### The electron affinity, minimum direct gap and ionisation energy of films that contain nitrogen from calculation

The table lists the electron affinity, minimum direct gap and ionisation energy of 20 films that contain nitrogen. I calculated all values with LDA in Quantum ESPRESSO.

```
crystal,crystal structure,film,electron affinity (eV),minimum direct gap (eV),ionisation energy (eV)
KNO3(010),Pnma,10.6 Å,4.0,2.4,6.4
ScAlN2(11-20),R3m,9.7 Å,2.5,2.1,4.5
SiGeN2O(010),Cc,5.6 Å,4.6,2.1,6.6
ScInN2(010),Pmmn,9.0 Å,2.9,2.0,4.4
Si3N4(0001),–,"7 Å, N at the surface",4.2,1.9,6.0
TaNO(001),P2_1/c,10.1 Å,5.5,1.8,7.2
Al2PN(11-20),P3m1,5.2 Å,4.2,1.5,5.5
Si15Sb2N18(0001),–,"7 Å, Sb at the surface",3.9,1.5,5.4
GaInAsN(11-20),R3m,3.6 Å,4.1,1.5,5.4
Li2TaNbN4(010),C2/m,6.1 Å,3.2,1.5,4.7
ZnSiN2(11-20),R3m,4.5 Å,4.8,1.4,5.8
AlGaInN3(001),P2_1,4.9 Å,4.8,1.3,6.1
AlGaPN(11-20),P3m1,8.6 Å,3.9,1.2,5.1
InAlN2(11-20),P3m1,8.2 Å,4.5,1.0,5.6
GaInN2(11-20),P3m1,6.6 Å,4.8,1.0,5.7
Al4As3N(10-10),–,"14 Å, N at the surface",4.0,0.9,4.9
In3As2N(11-20),P3m1,6.0 Å,4.8,0.6,5.1
Sc2AlN3(001),Cmcm,8.7 Å,3.3,0.6,3.9
InN(11-20),wurtzite,5.2 Å,5.1,0.3,5.5
Sc3Ga2N5(100),C2/m,3.5 Å,4.9,0.3,5.2
```

The ionisation energy and the electron affinity tend to move together in this set: crystals with a higher ionisation energy usually have a larger electron affinity. Against this trend, KNO3(010) has an electron affinity of 4.0 eV, which is smaller than the 4.9 eV of Sc3Ga2N5(100), although its ionisation energy of 6.4 eV is higher than the 5.2 eV of Sc3Ga2N5(100). The mean ionisation energy is 6.7 eV for the 3 crystals that contain oxygen and 5.2 eV for all other crystals in the table.